## Table of net spin moments per atom for crystals that contain chromium

For 11 crystals that contain chromium I calculated the net spin moments per atom with r2SCAN in VASP 6.6.1. The results are in the table that follows. I did not relax the structures in this step. They had been relaxed with PBE+U beforehand. I derived the mean atomic mass from each formula. It is not an output of the calculations.

| crystal | structure | mean atomic mass (u) | net moment per atom (μB) |
|---|---|---|---|
| NaCrP2O7 | P2_1 | 23 | 0.27 |
| Li2CrCoO4 | Imma | 24 | 0.00 |
| K2Cr8O17 | C2/m | 28 | 0.59 |
| V3CrO6 | C2 | 30 | 0.00 |
| Mn2Cr3O8 | P6_3mc | 30 | 1.23 |
| VMn2Cr3O8 | C2/m | 32 | 0.07 |
| Cr7CdO12 | Im-3 | 33 | 1.00 |
| SrCr2Ge2O8 | P-3 | 36 | 0.00 |
| LiLaCrO4 | P4/nmm | 37 | 0.00 |
| Ba2CrFeF9 | P2_1 | 43 | 0.54 |
| NaHfCrO4 | Pmc2_1 | 45 | 0.43 |

Comparing mean atomic mass with net spin moment per atom across these crystals gives no recognisable trend.